All values in the table are calculated. They cover the distance to the site's neighbours and change in volume per atom of 11 point defects in crystals that contain niobium and come from PET-MAD-S 1.6 runs in UPET.

```
crystal,crystal structure,defect,mean distance to neighbours (Å),change in volume (%)
HfNbWC3,P3m1,16.7% N,2.300,-0.02
TiNbCN,I-4m2,25% B,2.199,1.63
NbW2Mo2,I4mm,25% Pb,2.880,4.12
Nb2AsP,Imm2,11.1% Ge,2.614,0.01
Nb6C5,C2/m,6.67% O,2.316,-0.41
NbTl3Se2S2,Fmm2,"12.5% P, −2.4% biaxial strain in the (001) plane",2.325,-0.48
NbSiC2,P3m1,6.25% N,2.026,-0.66
Ti6NbN7,R-3m,14.3% C,2.150,1.21
NbMo,Cmm2,16.7% W,2.764,-0.93
Nb6BiSb,Pm-3,"In-doped, cell of 32 atoms",2.979,0.16
HfNbCN,R3m,7.69% Zr,2.286,0.16
```

The values give no clear sign that distance to the site's neighbours and change in volume per atom are connected in this set. At the top end, NbW2Mo2 with 25% Pb reaches a change in volume per atom of 4.12 %, and at the bottom end NbMo with 16.7% W has -0.93 %.